Defect formation energy and outward shift of the neighbours of carbon vacancies in crystals that contain carbon

The table covers 11 carbon vacancies in crystals that contain carbon. Each row gives the defect formation energy and outward shift of the neighbours as calculated with PBE in VASP 6.6.1.

\begin{tabular}{lrrrr}
\hline
crystal & crystal structure & defect & defect formation energy (eV) & mean outward shift of neighbours (Å) \\
\hline
Si3GeSnC3 & P3m1 & C vacancy (next to 1 Si), cell of 31 atoms & -1.179 & -0.339 \\
Si2GeSnC2 & P3m1 & C vacancy (next to 4 Si), cell of 23 atoms & -0.771 & -0.251 \\
TiMoC2 & R-3m & C vacancy, cell of 27 atoms & -0.359 & 0.120 \\
MoSiC2 & R3m & C vacancy (4-fold site), cell of 27 atoms & 0.020 & 0.022 \\
Ti2Ta2NbC5 & C2/m & C vacancy (next to 1 Nb, 2 Ta and 3 Ti), cell of 29 atoms & 0.399 & 0.106 \\
TaSiC2 & P3m1 & C vacancy (next to 4 Ta), cell of 31 atoms & 0.473 & -0.195 \\
Ta3NbSiC3 & Immm & C vacancy (next to 2 Nb and 4 Ta), cell of 31 atoms & 0.509 & 0.039 \\
ZrTa4C5 & C2/m & C vacancy (next to 5 Ta and 1 Zr), cell of 29 atoms & 0.558 & 0.088 \\
TaWC2 & Pmm2 & C vacancy (next to 4 Ta and 2 W), cell of 31 atoms & 1.180 & 0.038 \\
MoSi4C5 & P3m1 & C vacancy (site 4 of 5), cell of 39 atoms & 2.311 & 0.198 \\
SiC & P3m1 & C vacancy (site 2 of 3), cell of 23 atoms & 2.874 & 0.254 \\
\hline
\end{tabular}

- There is a tendency for the defect formation energy to be higher where the outward shift of the neighbours is larger.
- Compare the C vacancy in TiMoC2 with the C vacancy in TaWC2: at 0.120 Å against 0.038 Å, the outward shift of the neighbours of the C vacancy in TiMoC2 is larger, while its defect formation energy of -0.359 eV is lower than the 1.180 eV of the C vacancy in TaWC2.
- The C vacancy in Ti2Ta2NbC5 and the C vacancy in Ta3NbSiC3 are another exception: the C vacancy in Ti2Ta2NbC5 has the larger outward shift of the neighbours (0.106 Å against 0.039 Å), yet its defect formation energy is lower, at 0.399 eV compared with 0.509 eV for the C vacancy in Ta3NbSiC3.

The defect energies are for neutral defects, with atoms exchanged against the pure elements.